Calculated band gaps of crystals of space group Cm

Calculated values of band gaps follow for 13 crystals of space group Cm. Method: r2SCAN+rVV10. Program: VASP. Relaxation of the structures was done first, with r2SCAN. The mean atomic mass comes from the formula, not from the calculations.

```
crystal       mean atomic mass (u)  band gap (eV)
ZrTi2VO8                      30.5           0.85
Si3GeC2                       30.2           0.00
Cd2Hg3Te3Se2                 136.7           0.00
Si9SnC2                       33.0           0.00
TiVO4                         27.1           0.55
Zr2VWN4                       59.2           0.00
TaVN2                         65.0           0.00
Sc2AlInN4                     36.0           1.69
Al3Ga4As7                     63.2           1.56
Co3SiSn3                      80.1           0.00
Sc3AlGa3N7                    33.5           1.55
Si5Ge2Sn                      50.5           0.53
Hf2TiGeO8                     50.5           3.46
```

The 3 crystals that contain oxygen have a mean band gap of 1.62 eV. The others average 0.53 eV. In this set, the mean atomic mass does not follow the band gap in any clear way.